# Crystals of four elements compared by Poisson's ratio, longitudinal speed of sound and transverse speed of sound

This table holds Poisson's ratio, longitudinal speed of sound and transverse speed of sound for 13 crystals of four elements. The values come from PET-OMat-S calculations run in UPET. The column for mean atomic mass is taken from the formula, not from the calculations.

```json
[
  {"crystal": "CuAg3Au2Sn2 (Amm2)", "Poisson's ratio": 0.4349, "longitudinal speed of sound (km/s)": 3.0, "mean atomic mass (u)": 127, "transverse speed of sound (km/s)": 1.0},
  {"crystal": "NiPtSiGe (Pmm2)", "Poisson's ratio": 0.3623, "longitudinal speed of sound (km/s)": 4.5, "mean atomic mass (u)": 89, "transverse speed of sound (km/s)": 2.1},
  {"crystal": "FeRuSb2O6 (R3)", "Poisson's ratio": 0.3620, "longitudinal speed of sound (km/s)": 3.3, "mean atomic mass (u)": 50, "transverse speed of sound (km/s)": 1.6},
  {"crystal": "Zn2Hg2TeS3 (P3m1)", "Poisson's ratio": 0.3552, "longitudinal speed of sound (km/s)": 3.4, "mean atomic mass (u)": 94, "transverse speed of sound (km/s)": 1.6},
  {"crystal": "TiAlInP3 (P3m1)", "Poisson's ratio": 0.3528, "longitudinal speed of sound (km/s)": 5.4, "mean atomic mass (u)": 47, "transverse speed of sound (km/s)": 2.6},
  {"crystal": "MgCr4CuSe8 (F-43m)", "Poisson's ratio": 0.3331, "longitudinal speed of sound (km/s)": 4.4, "mean atomic mass (u)": 66, "transverse speed of sound (km/s)": 2.2},
  {"crystal": "TiMnCo4Sn2 (P4/nmm)", "Poisson's ratio": 0.2805, "longitudinal speed of sound (km/s)": 5.6, "mean atomic mass (u)": 72, "transverse speed of sound (km/s)": 3.1},
  {"crystal": "Cs2NaInF6 (Fm-3m)", "Poisson's ratio": 0.2792, "longitudinal speed of sound (km/s)": 3.5, "mean atomic mass (u)": 52, "transverse speed of sound (km/s)": 1.9},
  {"crystal": "Al2InSbP2 (I-4m2)", "Poisson's ratio": 0.2700, "longitudinal speed of sound (km/s)": 5.2, "mean atomic mass (u)": 59, "transverse speed of sound (km/s)": 2.9},
  {"crystal": "TiCo6Si5Ge (P-6m2)", "Poisson's ratio": 0.2384, "longitudinal speed of sound (km/s)": 7.5, "mean atomic mass (u)": 47, "transverse speed of sound (km/s)": 4.4},
  {"crystal": "HfTiNb2C4 (R3m)", "Poisson's ratio": 0.2322, "longitudinal speed of sound (km/s)": 7.6, "mean atomic mass (u)": 58, "transverse speed of sound (km/s)": 4.5},
  {"crystal": "BaSiBH (P3m1)", "Poisson's ratio": 0.1403, "longitudinal speed of sound (km/s)": 5.4, "mean atomic mass (u)": 44, "transverse speed of sound (km/s)": 3.5},
  {"crystal": "SrMnBiAs (I4/mmm)", "Poisson's ratio": 0.0469, "longitudinal speed of sound (km/s)": 2.6, "mean atomic mass (u)": 107, "transverse speed of sound (km/s)": 1.8}
]
```

No crystal here exceeds the longitudinal speed of sound of HfTiNb2C4, which is 7.6 km/s, and none falls below that of SrMnBiAs, which is 2.6 km/s. The transverse speed of sound and the longitudinal speed of sound tend to rise together: a higher transverse speed of sound usually comes with a higher longitudinal speed of sound. SrMnBiAs and FeRuSb2O6 go against this. The transverse speed of sound is 1.8 km/s for SrMnBiAs and 1.6 km/s for FeRuSb2O6, while the longitudinal speed of sound is 2.6 km/s for SrMnBiAs and 3.3 km/s for FeRuSb2O6, so SrMnBiAs has the lower longitudinal speed of sound despite its higher transverse speed of sound. A mean longitudinal speed of sound of 6.5 km/s holds for the 4 crystals that contain titanium, compared with 3.9 km/s for the others.